I ran PBEsol calculations in GPAW 26.7.0 on 10 films that contain zirconium, and the table below collects their band gap and ionisation energy.

| crystal | crystal structure | film | band gap (eV) | ionisation energy (eV) |
|---|---|---|---|---|
| ZrSiC2(11-20) | R3m | 9.9 Å | 0.8 | 3.657 |
| ZrCoBi(110) | half-Heusler | 8.7 Å | 0.2 | 4.088 |
| ZrS2(010) | P2_1/c | 6.3 Å | 0.8 | 4.397 |
| ZrGeTe4(110) | Cmc2_1 | 3.8 Å | 1.1 | 5.063 |
| ZrNF(110) | half-Heusler | 7.3 Å | 3.2 | 5.277 |
| ZrHfO4(110) | I4_1/a | 5.4 Å | 2.9 | 5.300 |
| Zr2HfS6(11-20) | P-3m1 | 7.0 Å | 0.7 | 5.585 |
| ZrSiO4(110) | F-43m | 8.8 Å | 1.1 | 5.911 |
| ZrO2(001) | – | 8 Å, O at the surface | 3.9 | 7.156 |
| ZrTiO4(010) | P2_1/m | 3.8 Å | 4.1 | 7.600 |

On the whole, the band gap follows the ionisation energy: a higher ionisation energy mostly comes with a larger band gap. Zr2HfS6(11-20) and ZrGeTe4(110) do not fit the tendency. With 5.585 eV against 5.063 eV, Zr2HfS6(11-20) has the higher ionisation energy, while its band gap of 0.7 eV is smaller than the 1.1 eV of ZrGeTe4(110).